# Computed defect formation energy and density of states near the Fermi level for a set of point defects in crystals that contain tantalum

This table gives calculated defect formation energy and density of states near the Fermi level for 11 point defects in crystals that contain tantalum. The method is PBE, and the program is ABINIT.

```json
[
  {"crystal": "TaSiC2", "crystal structure": "P3m1", "defect": "H interstitial, cell of 33 atoms", "defect formation energy (eV)": -0.09, "DOS within 0.4 eV of the Fermi level (states/eV per atom)": 0.25},
  {"crystal": "TaNbC2", "crystal structure": "R-3m", "defect": "C vacancy, cell of 27 atoms", "defect formation energy (eV)": 0.27, "DOS within 0.4 eV of the Fermi level (states/eV per atom)": 0.36},
  {"crystal": "TaVO4", "crystal structure": "Cmmm", "defect": "V-on-Ta antisite, cell of 24 atoms", "defect formation energy (eV)": 0.95, "DOS within 0.4 eV of the Fermi level (states/eV per atom)": 0.47},
  {"crystal": "ZrTaSi2", "crystal structure": "R-3m", "defect": "Si vacancy, cell of 27 atoms", "defect formation energy (eV)": 1.54, "DOS within 0.4 eV of the Fermi level (states/eV per atom)": 0.44},
  {"crystal": "TiTaSi2", "crystal structure": "Immm", "defect": "Ta vacancy, +1% biaxial strain in the (010) plane, cell of 31 atoms", "defect formation energy (eV)": 1.78, "DOS within 0.4 eV of the Fermi level (states/eV per atom)": 0.56},
  {"crystal": "Ta2Si", "crystal structure": "antifluorite", "defect": "Si vacancy, cell of 23 atoms", "defect formation energy (eV)": 2.44, "DOS within 0.4 eV of the Fermi level (states/eV per atom)": 0.71},
  {"crystal": "TaWMo2P4", "crystal structure": "Cm", "defect": "P vacancy (next to 3 Mo, 1 Ta and 2 W), cell of 23 atoms", "defect formation energy (eV)": 3.18, "DOS within 0.4 eV of the Fermi level (states/eV per atom)": 0.54},
  {"crystal": "TaW2Si6", "crystal structure": "Fmmm", "defect": "Si-on-W antisite, cell of 27 atoms", "defect formation energy (eV)": 3.70, "DOS within 0.4 eV of the Fermi level (states/eV per atom)": 0.27},
  {"crystal": "TaW3Si8", "crystal structure": "Pmmm", "defect": "W vacancy (site 1 of 2), cell of 23 atoms", "defect formation energy (eV)": 3.85, "DOS within 0.4 eV of the Fermi level (states/eV per atom)": 0.29},
  {"crystal": "Ta2NbC3", "crystal structure": "P-3m1", "defect": "Nb vacancy, cell of 23 atoms", "defect formation energy (eV)": 4.24, "DOS within 0.4 eV of the Fermi level (states/eV per atom)": 0.28},
  {"crystal": "Ta2VOs", "crystal structure": "Heusler", "defect": "Ta vacancy, cell of 31 atoms", "defect formation energy (eV)": 4.41, "DOS within 0.4 eV of the Fermi level (states/eV per atom)": 0.88}
]
```

The density of states near the Fermi level ranges from 0.25 states/eV per atom for the H interstitial in TaSiC2 to 0.88 states/eV per atom for the Ta vacancy in Ta2VOs. No clear connection between the density of states near the Fermi level and the defect formation energy appears among these crystals.

Neutral defects only. The reference for exchanged atoms is the pure elements.